Computed values of mean nearest-neighbour distance and formation energy in crystals that contain cadmium

The workflow computed mean nearest-neighbour distance and formation energy for 8 crystals that contain cadmium. It used PBE as the method and VASP 6.6.1 as the program. The results are collected in the following table. Unlike the other values, the mean atomic mass requires no calculation. The formula determines it.

| crystal | structure | mean atomic mass (u) | mean nearest-neighbour distance (Å) | formation energy (eV/atom) |
|---|---|---|---|---|
| MnZnCd2O4 | Cm | 51 | 2.058 | -1.167 |
| MgCdSn2O4 | Pm | 55 | 2.099 | -1.452 |
| Zn2CdHgS4 | Cm | 72 | 2.414 | -0.554 |
| Cd6Te3SeS2 | P31m | 100 | 2.665 | -0.506 |
| Cd6TeSe5 | P3m1 | 100 | 2.700 | -0.583 |
| Cd3Te2S | I-4m2 | 104 | 2.735 | -0.485 |
| CdAs | rock salt | 94 | 2.833 | 0.122 |
| Cd4Te3Se | R-3m | 114 | 2.997 | -0.316 |

- The mean nearest-neighbour distance is largest for Cd4Te3Se (2.997 Å) and smallest for MnZnCd2O4 (2.058 Å).
- Sorting by mean nearest-neighbour distance gives a rough picture of the formation energy. Crystals with a larger mean nearest-neighbour distance mostly also have a higher formation energy.
- The tendency does not hold for every pair. For MgCdSn2O4, the mean nearest-neighbour distance is larger than for MnZnCd2O4 (2.099 Å and 2.058 Å), but the formation energy is lower (-1.452 eV/atom and -1.167 eV/atom).